Calculated density of states near the Fermi level and defect formation energy for point defects in crystals that contain oxygen

This entry lists 8 point defects in crystals that contain oxygen together with their density of states near the Fermi level and defect formation energy, which I obtained from PBE calculations in SIESTA.

```
crystal  crystal structure                                      defect  DOS within 0.4 eV of the Fermi level (states/eV per atom)  defect formation energy (eV)
IrO2              P4_2/mnm                 O vacancy, cell of 23 atoms                                                      0.498                         2.240
ReW2O9                Cmmm   O vacancy (site 2 of 4), cell of 23 atoms                                                      0.319                         4.134
Re2PbO6               R-3m   O vacancy (site 2 of 3), cell of 26 atoms                                                      0.455                         5.166
CuO               P4_2/mmc                 O vacancy, cell of 31 atoms                                                      0.578                         0.873
CaCu2O3               Pmmn                Ca vacancy, cell of 23 atoms                                                      0.416                         7.527
TiIrO4                Pmmm  Ir vacancy (site 2 of 2), cell of 23 atoms                                                      0.439                         3.652
TiIr3O8               P2/m  Ir vacancy (site 1 of 2), cell of 23 atoms                                                      0.470                         2.711
Ir3RuO8               Cmmm   O vacancy (site 1 of 3), cell of 23 atoms                                                      0.487                         3.401
```

I see the defect formation energy and the density of states near the Fermi level moving in opposite directions in most cases: a crystal with a higher defect formation energy usually has a lower density of states near the Fermi level. The O vacancy in Re2PbO6 does not fit this: its defect formation energy is higher than that of the O vacancy in ReW2O9 (5.166 eV against 4.134 eV), yet its density of states near the Fermi level is higher (0.455 states/eV per atom against 0.319 states/eV per atom). In this set the defect formation energy is lowest for the O vacancy in CuO (0.873 eV) and highest for the Ca vacancy in CaCu2O3 (7.527 eV).